This data set lists the surface energy and mean nearest-neighbour distance of 19 films with (110) faces. All values were calculated with LDA in GPAW.

| crystal | crystal structure | film | surface energy (J/m²) | mean nearest-neighbour distance (Å) |
|---|---|---|---|---|
| AlP(110) | zinc blende | 9.6 Å | 1.09 | 2.3284 |
| LuPtBi(110) | half-Heusler | 4.6 Å | 1.23 | 2.6634 |
| TiCu(110) | P4/mmm | 5.6 Å | 2.07 | 2.5580 |
| NbAlRu2(110) | P4/mmm | 4.3 Å | 2.54 | 2.5372 |
| TiMo(110) | C2/m | 6.9 Å | 2.77 | 2.5108 |
| WMoSi4(110) | P4/mmm | 6.8 Å | 2.54 | 2.5261 |
| TiRu(110) | CsCl type | 12.8 Å | 2.96 | 2.5685 |
| Al2Ru(110) | antifluorite | 4.1 Å | 1.69 | 2.3720 |
| LiCl(110) | rock salt | 9.0 Å | 0.48 | 2.4028 |
| Ga2CoRu(110) | P4/mmm | 4.1 Å | 2.13 | 2.4355 |
| TiWSi4(110) | F222 | 8.0 Å | 2.72 | 2.4645 |
| InCuTe2(110) | I-42d | 4.3 Å | 0.42 | 2.5346 |
| CdSe(110) | rock salt | 8.0 Å | 0.63 | 2.6332 |
| PbSe(110) | rock salt | 14.9 Å | 0.55 | 2.9217 |
| MnFe3B2(110) | Fmm2 | 3.5 Å | 3.60 | 1.9735 |
| ZnGeAs2(110) | I-42d | 4.0 Å | 0.68 | 2.3458 |
| Ag(110) | fcc | 5.7 Å | 1.37 | 2.7433 |
| Li2AgPd(110) | Heusler | 6.3 Å | 1.06 | 2.5053 |
| Al2CoCu(110) | P4/mmm | 6.0 Å | 1.88 | 2.4241 |

Sorting by surface energy does not bring the values of mean nearest-neighbour distance into any recognisable order. The 4 crystals that contain titanium have a mean surface energy of 2.63 J/m². For the remaining entries the mean is 1.46 J/m². The values of surface energy span from 0.42 J/m² (InCuTe2(110)) up to 3.60 J/m² (MnFe3B2(110)).